Here we list mean nearest-neighbour distance and surface energy for 11 films with (311) faces. The calculations used MACE-MPA-0 and were run in MACE 0.3.16.

| crystal | crystal structure | film | mean nearest-neighbour distance (Å) | surface energy (J/m²) |
|---|---|---|---|---|
| Cu2O(311) | Pn-3m | 5.1 Å | 1.87 | 0.580 |
| Au(311) | fcc | 12.5 Å | 2.86 | 0.861 |
| NiSi2(311) | fluorite | 9.8 Å | 2.31 | 1.357 |
| Al2Pt(311) | antifluorite | 14.2 Å | 2.52 | 1.503 |
| Cu3Pd(311) | Cu3Au type | 6.6 Å | 2.54 | 1.534 |
| InPt3(311) | Cu3Au type | 7.2 Å | 2.72 | 1.588 |
| Pt(311) | fcc | 4.7 Å | 2.65 | 1.871 |
| CoSi2(311) | fluorite | 9.6 Å | 2.30 | 1.926 |
| AlNi3(311) | Cu3Au type | 4.2 Å | 2.41 | 2.361 |
| Co(311) | fcc | 10.4 Å | 2.42 | 2.659 |
| Ni(311) | fcc | 9.4 Å | 2.41 | 3.178 |

Among these crystals, the mean nearest-neighbour distance of Au(311) is largest, at 2.86 Å. The mean nearest-neighbour distance of Cu2O(311) is smallest, at 1.87 Å. In this table, the mean nearest-neighbour distance says little about the surface energy.